# A table of surface energy and band gap for films that contain potassium

The table below lists the surface energy and band gap of 12 films that contain potassium, all calculated with PBE in Quantum ESPRESSO.

| crystal | crystal structure | film | surface energy (J/m²) | band gap (eV) |
|---|---|---|---|---|
| K4NaCl5(11-20) | R-3m | 8.8 Å | 0.24 | 4.336 |
| KCl(110) | CsCl type | 16.3 Å | 0.18 | 4.249 |
| CsKSnCl6(110) | F-43m | 7.4 Å | 0.06 | 2.688 |
| KIO4(001) | I4_1/a | 6.5 Å | 0.13 | 2.656 |
| K3GaP2(110) | C2/c | 7.3 Å | 0.20 | 1.175 |
| K4I2O(100) | I4/mmm | 8.0 Å | 0.18 | 0.939 |
| KIn2AgSe2(11-20) | P-3m1 | 4.1 Å | 0.23 | 0.922 |
| KMgAs(100) | P4/nmm | 6.9 Å | 0.53 | 0.545 |
| KFe2As2(101) | I4/mmm | 7.2 Å | 0.78 | 0.000 |
| K5Ca2Bi3(100) | I4/mmm | 8.5 Å | 0.32 | 0.000 |
| KIn4(100) | I4/mmm | 4.9 Å | 0.37 | 0.000 |
| KMnP(100) | P4/nmm | 7.6 Å | 0.65 | 0.000 |

When we compare the surface energy with the band gap, we see that a higher surface energy usually comes with a smaller band gap. One case that goes against this is K4NaCl5(11-20) compared with K4I2O(100). With a surface energy of 0.24 J/m² against 0.18 J/m², K4NaCl5(11-20) has the higher surface energy, but its band gap of 4.336 eV is larger than the 0.939 eV of K4I2O(100). Of all the crystals in the table, KFe2As2(101) has the highest surface energy (0.78 J/m²) and CsKSnCl6(110) the lowest (0.06 J/m²). On average, the surface energy is 0.16 J/m² for the 3 crystals that contain chlorine and 0.38 J/m² for the rest.